### Mean nearest-neighbour distance and minimum direct gap of crystals that contain bismuth

Here we give calculated mean nearest-neighbour distance and minimum direct gap for 6 crystals that contain bismuth. All values come from r2SCAN runs in the unnamed code.

| crystal | structure | mean nearest-neighbour distance (Å) | minimum direct gap (eV) |
|---|---|---|---|
| InBiO2 | P4mm | 2.2541 | 0.46 |
| KHf2BiO6 | Fm-3m | 2.2232 | 1.37 |
| Li2NbBiO6 | R3 | 1.9679 | 2.15 |
| KHf2BiO6 | I-42m | 2.1827 | 2.89 |
| KZr2BiO6 | C2/m | 2.0984 | 3.56 |
| Ca2NbBiO6 | Amm2 | 2.0007 | 3.61 |

The largest mean nearest-neighbour distance in the table belongs to InBiO2 (2.2541 Å), the smallest to Li2NbBiO6 (1.9679 Å). On the whole, entries whose mean nearest-neighbour distance is larger show a smaller minimum direct gap. Compare KZr2BiO6 and Li2NbBiO6: KZr2BiO6 has the larger mean nearest-neighbour distance, 2.0984 Å against 1.9679 Å, yet its minimum direct gap of 3.56 eV is larger than the 2.15 eV found for Li2NbBiO6.